Calculated density of states near the Fermi level and defect formation energy, aluminium vacancies

Runs in Quantum ESPRESSO with PBE gave the density of states near the Fermi level and defect formation energy of the 13 aluminium vacancies listed in the table.

```
crystal       crystal structure                                                                             defect  DOS within 0.4 eV of the Fermi level (states/eV per atom)  defect formation energy (eV)
TiAl5CoMo                P4/mmm                               Al vacancy (next to 8 Al and 4 Mo), cell of 31 atoms                                                       0.82                          1.87
LiYAlSi2                   Imm2                                                       Al vacancy, cell of 34 atoms                                                       0.44                          1.13
Zr2AlN                 P6_3/mmc                                                       Al vacancy, cell of 31 atoms                                                       0.48                          2.98
Al6NiRh2Ru3                Immm                         Al vacancy (next to 2 Ni, 2 Rh and 4 Ru), cell of 23 atoms                                                       0.45                          3.82
NbAlRu2                 Heusler                                                       Al vacancy, cell of 31 atoms                                                       0.37                          4.50
KLaAl8                     C2/m                                         Al vacancy (site 1 of 4), cell of 29 atoms                                                       0.35                          1.03
Ti4Al2CN                  P-3m1                                                       Al vacancy, cell of 31 atoms                                                       0.55                          3.02
TiAl2                      Cmmm                                         Al vacancy (site 3 of 3), cell of 35 atoms                                                       0.57                          1.78
Ti2NbAl5                   Pmm2  Al vacancy (site 5 of 5), −3% biaxial strain in the (100) plane, cell of 31 atoms                                                       0.62                          2.18
AlPtMo6                    Pm-3                                                       Al vacancy, cell of 31 atoms                                                       0.80                          3.82
Al2CoRh                  P4/mmm                                                       Al vacancy, cell of 31 atoms                                                       0.33                          2.79
Ti4Al11Ni                  P4mm                                         Al vacancy (site 7 of 7), cell of 31 atoms                                                       0.59                          1.95
Ti2TaAl11Ni2               P4mm                                         Al vacancy (site 7 of 7), cell of 31 atoms                                                       0.42                          0.37
```

The density of states near the Fermi level was highest for the Al vacancy in TiAl5CoMo (0.82 states/eV per atom) and lowest for the Al vacancy in Al2CoRh (0.33 states/eV per atom). No clear relation between the defect formation energy and the density of states near the Fermi level was seen in this table.

Neutral defects only. Energies are for atoms exchanged with the pure elements.